We calculate the minimum direct gap and mean nearest-neighbour distance of 9 sheets that contain tellurium with PBEsol, using VASP 6.6.1, and collect the values in the table below.

```
crystal         minimum direct gap (eV)  mean nearest-neighbour distance (Å)
GaBiTe3                           0.217                               2.7331
Ga8Te2Se5S                        1.714                               2.4473
Ga2Sb2Te3S3                       0.493                               2.4541
Ga2Sb2Te2SeS3                     0.688                               2.4862
InTe                              1.660                               2.8035
Al3GaIn2Te3Se6                    1.034                               2.5240
InGeSbTe4                         0.713                               2.9157
InBi3Te6                          1.032                               3.0123
InSnSbTe4                         0.669                               3.0027
```

The minimum direct gap is largest for Ga8Te2Se5S, at 1.714 eV, and smallest for GaBiTe3, at 0.217 eV. Across the table, the minimum direct gap gives no clear indication of the mean nearest-neighbour distance.